### Data set of band gap, volume per atom and formation energy for crystals that contain chlorine

For 12 crystals that contain chlorine, the table reports the band gap, volume per atom and formation energy. These are calculated values: VASP was used with r2SCAN+D3(BJ) throughout.

| crystal | band gap (eV) | volume per atom (Å³) | formation energy (eV/atom) |
|---|---|---|---|
| Y2Bi2AsCl (P3m1) | 0.0 | 29.78 | -0.83 |
| TaBiP2Cl2 (P-6m2) | 0.0 | 21.06 | 0.09 |
| TaI2Cl2 (Immm) | 1.4 | 30.32 | -1.24 |
| Te3Cl2 (P2_1/c) | 1.5 | 30.97 | -0.40 |
| ZrTiP2Cl2 (Pm) | 1.7 | 22.00 | -1.25 |
| Bi4SeS3Cl4 (Pm) | 2.1 | 26.45 | -0.82 |
| Rb3KSe2Br6Cl6 (R3m) | 2.3 | 29.63 | -1.30 |
| Bi2IClO2 (Pmn2_1) | 2.4 | 22.82 | -1.23 |
| TiCl4 (C2/c) | 2.6 | 24.33 | -1.86 |
| Bi2BrClO2 (Imma) | 2.7 | 19.86 | -1.43 |
| HfCl4 (P2/c) | 4.4 | 26.83 | -2.16 |
| CsCl (rock salt) | 5.5 | 42.01 | -2.29 |

Crystals with a higher formation energy mostly have a smaller band gap, though not in every case. Compare Bi4SeS3Cl4 with TaI2Cl2. Although Bi4SeS3Cl4 has the higher formation energy (-0.82 eV/atom, against -1.24 eV/atom for TaI2Cl2), its band gap of 2.1 eV is larger than the 1.4 eV of TaI2Cl2.